In the following table, 12 crystals that contain niobium are compared by their Young's modulus, elastic constant C13 and elastic constant C44, as calculated with PBEsol in the unnamed code.

| crystal | Young's modulus (GPa) | C13 (GPa) | C44 (GPa) |
|---|---|---|---|
| NbGaCl6 (R-3) | 16.3 | 7.1 | 10 |
| Nb2CoRu (P4/mmm) | 132.9 | 214.5 | 55 |
| NbAlCu2 (P4/mmm) | 166.1 | 139.4 | 124 |
| Ti3NbGe2 (I4mm) | 167.4 | 92.3 | 70 |
| Nb2V3Mo (R-3m) | 175.8 | 168.6 | 66 |
| Nb2RuC (P6_3/mmc) | 232.5 | 166.3 | 61 |
| Ba2HfNbO6 (P4/mmm) | 250.9 | 92.1 | 83 |
| NbMo5 (P4/mmm) | 303.8 | 159.3 | 99 |
| NbW3 (P4/mmm) | 334.9 | 183.6 | 116 |
| HfNbCN (I4_1md) | 465.8 | 112.6 | 149 |
| TaNbC2 (P4/nmm) | 536.9 | 123.5 | 176 |
| TaNb3C4 (R-3m) | 541.2 | 206.4 | 261 |

Of the crystals listed, TaNb3C4 has the highest Young's modulus, at 541.2 GPa, and NbGaCl6 has the lowest, at 16.3 GPa. In most cases, a crystal with a higher Young's modulus than another also has the higher elastic constant C44 of the two. Against this tendency, the elastic constant C44 of Nb2RuC is lower than that of NbAlCu2, 61 GPa as opposed to 124 GPa, even though Nb2RuC has the higher Young's modulus of the two (232.5 GPa as opposed to 166.1 GPa). Taken as a group, the 4 crystals that contain carbon average 444.1 GPa in Young's modulus. The others average 193.5 GPa.